The values in this table were calculated, not taken from elsewhere: bulk modulus, elastic constant C13 and maximum zone-centre phonon frequency without LO shift for 14 crystals that contain oxygen, from MACE-MPA-0 runs in MACE. The mean atomic mass was derived from the formula rather than from the runs.

```
crystal              bulk modulus (GPa)  C13 (GPa)  max. phonon at Γ, no LO shift (cm⁻¹)  mean atomic mass (u)
ScBO3 (R-3c)                     150.42       88.3                                1177.6                 20.75
YV2BiO8 (I-4)                    134.60       95.0                                 800.2                 43.98
Sr2TaInO6 (P4/mmm)               147.13       78.2                                 776.9                 56.70
YSbO4 (I4_1/amd)                 116.96       82.3                                 768.0                 45.78
VAlNi2O6 (R3)                    193.43      124.2                                 748.3                 29.13
Ba3Zr2HfO9 (P4/mmm)              152.70       83.6                                 735.1                 61.13
Ca2AlAuO4 (P4/mmm)               116.34       36.5                                 687.0                 46.01
Ba2Sn3PbO9 (P4/mmm)              135.85       80.5                                 668.2                 65.47
Ba2TaAlO6 (P4/mmm)               148.07      100.2                                 656.7                 57.86
AlGaBi2O6 (R3)                   112.79       37.7                                 647.3                 61.07
LiPO2 (R-3m)                      76.04       74.2                                 496.1                 17.48
Sn2SO3 (R-3m)                     64.06       38.7                                 488.7                 52.91
BaSrRhO4 (I4mm)                   99.36       61.5                                 481.8                 55.98
MgCd4O5 (R-3m)                   126.47       91.5                                 461.0                 55.39
```

There was a general tendency for a higher elastic constant C13 to go with a higher bulk modulus. This did not hold for YV2BiO8 compared with Ba3Zr2HfO9. With a higher elastic constant C13 of 95.0 GPa against 83.6 GPa, YV2BiO8 still had a lower bulk modulus, 134.60 GPa against 152.70 GPa. The lowest elastic constant C13 belonged to Ca2AlAuO4 (36.5 GPa) and the highest elastic constant C13 to VAlNi2O6 (124.2 GPa).